Using PBEsol as implemented in GPAW 26.7.0, we computed the lattice parameter a, density and formation energy of 6 crystals of space group Cm that contain palladium. The table below summarizes these values. The mean atomic mass listed here is fixed by the formula and is therefore not an outcome of the calculations.

| crystal | a (Å) | density (g/cm³) | mean atomic mass (u) | formation energy (eV/atom) |
|---|---|---|---|---|
| CoNiPd2 | 8.75 | 10.8 | 83 | 0.049 |
| Sc4Zn4Cd2PdPt | 8.96 | 7.7 | 81 | −0.512 |
| PdWSi | 9.52 | 12.3 | 106 | −0.159 |
| Pd6Pt2SiGe7 | 12.30 | 10.3 | 98 | −0.537 |
| Al4Cu4PdSn | 12.33 | 6.6 | 59 | −0.294 |
| CoNiPdRuSi8 | 13.16 | 5.4 | 46 | −0.424 |

In general, the density is lower where the lattice parameter a is larger, although the trend is not strict. Compare PdWSi with CoNiPd2. The lattice parameter a is larger for PdWSi (9.52 Å against 8.75 Å), but the density of PdWSi is higher (12.3 g/cm³ against 10.8 g/cm³).